For 11 crystals that contain indium, the volume per atom, density and Young's modulus were calculated with PET-MAD-S 1.6+D3(BJ), using UPET 0.3.1. The results are given in the following table.

```
crystal,structure,volume per atom (Å³),density (g/cm³),Young's modulus (GPa)
GaInHgTe4,Ama2,33.47,6.3,38
YSc2InN4,Cmme,12.39,5.9,315
GaInTe2,R3m,32.73,5.6,37
GaInSe2,P6_3mc,26.87,5.3,43
Ga7InTe3Se5,P3m1,27.19,5.3,45
YAl6GaIn4N12,P1,12.50,5.2,216
Sc2In2N3F3,C2,13.47,5.2,135
GaInSeS,Cm,25.35,4.8,44
AlIn2As2P,Cm,25.17,4.8,82
AlIn5P6,Pm,24.42,4.5,84
GaInS2,Pm,23.65,4.4,50
```

Crystals with a higher Young's modulus generally had a smaller volume per atom. A comparison of GaInHgTe4 and GaInTe2 gave a contrary result: GaInHgTe4 had a higher Young's modulus (38 GPa, against 37 GPa for GaInTe2), but its volume per atom was larger (33.47 Å³, against 32.73 Å³). Separating the 3 crystals that contain nitrogen from the others gave a mean Young's modulus of 222 GPa for the former and 53 GPa for the latter. Of the crystals in the table, YSc2InN4 had the highest Young's modulus, at 315 GPa, and GaInTe2 the lowest, at 37 GPa.